Results for crystals that contain oxygen: band gaps

Listed below are 9 crystals that contain oxygen with their band gaps, as obtained from WC calculations in GPAW 26.7.0. Relaxed structures from PBEsol served as input for the calculations reported here. No calculation is required for the mean atomic mass, which is fixed by the formula.

```
crystal             band gap (eV)  mean atomic mass (u)
VAuSeO (Pmm2)               0.000                 85.72
Ba2NbBiO6 (P4/mmm)          0.000                 67.25
Ba2RuSnO6 (Fm-3m)           0.000                 59.04
YScTa2O8 (P2)               4.132                 51.98
SrCu2O2 (I4_1/amd)          1.767                 49.34
K3TaNb2O9 (Cm)              2.005                 41.87
ScGaCu2O4 (C2/m)            1.325                 38.22
BaCdC2O6 (R-3m)             2.719                 36.98
GaPN2O (Cm)                 3.862                 28.94
```

The mean atomic mass and the band gap largely run in opposite directions: the larger the band gap, the lower the mean atomic mass in most cases. One deviation is found for YScTa2O8 and ScGaCu2O4. The band gap is 4.132 eV for YScTa2O8 and 1.325 eV for ScGaCu2O4, while the mean atomic mass is 51.98 u and 38.22 u, so the mean atomic mass of YScTa2O8 is higher despite its larger band gap. It is not shown by calculations of this type that all of these crystals can be made. Some have so far only been described on paper.